The table covers 8 crystals of space group P-43m. For each one it lists the density and Debye temperature, as calculated in SIESTA with LDA.

```
crystal      density (g/cm³)  elastic Debye temperature (K)
Si3As4                 4.279                            365
Zr4CoIr3Sb4           10.390                            341
Na7LiS4                1.936                            374
Cu4ICl3                5.070                            184
Si5Sn3                 4.171                            368
ZnCd3Se4               5.723                            198
Zn3CuS4                4.386                            304
ZnCd3S4                4.944                            247
```

As a rule, the crystals with a higher density have a lower Debye temperature, though the rule is not strict. The tendency does not hold everywhere. Take Zr4CoIr3Sb4 and Cu4ICl3: Zr4CoIr3Sb4 has the higher density, 10.390 g/cm³ against 5.070 g/cm³, but its Debye temperature of 341 K is higher than the 184 K of Cu4ICl3.

The density runs from 1.936 g/cm³ for Na7LiS4 up to 10.390 g/cm³ for Zr4CoIr3Sb4. If we split the table, the 3 crystals that contain sulfur average 3.755 g/cm³ in density, and the rest average 5.927 g/cm³.